Table of volume per atom, minimum optical phonon frequency, Young's modulus and maximum zone-centre phonon frequency without LO shift for crystals that contain gallium

In the table, 8 crystals that contain gallium are listed together with their volume per atom, minimum optical phonon frequency, Young's modulus and maximum zone-centre phonon frequency without LO shift, obtained from PET-OMAD-S calculations performed in UPET.

```
crystal            volume per atom (Å³)  min. optical phonon at Γ (cm⁻¹)  Young's modulus (GPa)  max. phonon at Γ, no LO shift (cm⁻¹)
Ti2GaCu (P4/mmm)                 14.441                              124                    115                                 249.7
AlGa3In4N8 (Pm)                  13.200                               76                    184                                 691.9
Li2GaPb (P4/mmm)                 18.499                              -39                     44                                 345.8
AlGaNi2 (Heusler)                11.780                              145                    118                                 301.8
GaSbAs2 (Pm)                     26.641                               22                     26                                 258.0
GaHgSe2 (R-3m)                   21.244                               65                     62                                 176.5
Ga2In4As3P3 (Cm)                 24.935                               47                     78                                 325.2
Ga4As3P (P-43m)                  22.021                               70                     97                                 332.3
```

When the crystals are compared in pairs, the one with the higher minimum optical phonon frequency usually also has the higher Young's modulus. A counterexample is Ti2GaCu, whose minimum optical phonon frequency (124 cm⁻¹) is higher than that of AlGa3In4N8 (76 cm⁻¹) but whose Young's modulus (115 GPa) is lower than the value for AlGa3In4N8 (184 GPa). The Young's moduli range from 26 GPa for GaSbAs2 to 184 GPa for AlGa3In4N8.

The phonon frequencies are tabulated with imaginary values given as negative numbers. Any negative value therefore means that the structure is not stable in this form.